For 10 films with (110) faces the work function and mean nearest-neighbour distance were computed with LDA, using VASP 6.6.1, and the results are listed below.

| crystal | crystal structure | film | work function (eV) | mean nearest-neighbour distance (Å) |
|---|---|---|---|---|
| Na3Pb2(110) | C2/m | 5.1 Å | 2.62 | 3.15 |
| Sn2Pb5Se7(110) | – | 15 Å, Sn at the surface | 4.94 | 2.91 |
| MgAg(110) | CsCl type | 9.1 Å | 4.13 | 2.78 |
| Al2CuAg(110) | – | 8 Å, Ag at the surface | 4.56 | 2.59 |
| IrRu(110) | – | 8 Å, Ir at the surface | 5.63 | 2.57 |
| Al2CuRu(110) | P4/mmm | 4.3 Å | 4.97 | 2.53 |
| Ti2NiRu(110) | – | 9 Å, Ni at the surface | 4.25 | 2.49 |
| AlNi(110) | CsCl type | 8.0 Å | 4.94 | 2.41 |
| Fe2CoNi(110) | Pmmm | 5.9 Å | 5.38 | 2.40 |
| Ti4SO7(110) | – | 13 Å, S at the surface | 5.99 | 1.93 |

Of all the entries, Na3Pb2(110) comes out with the largest mean nearest-neighbour distance (3.15 Å) and Ti4SO7(110) with the smallest (1.93 Å). The mean nearest-neighbour distance and the work function broadly run in opposite directions here. A larger mean nearest-neighbour distance usually means a smaller work function, though not in every case. The trend does not hold everywhere. IrRu(110) has a larger mean nearest-neighbour distance than AlNi(110) (2.57 Å vs. 2.41 Å), and still its work function (5.63 eV) is larger than that of AlNi(110) (4.94 eV).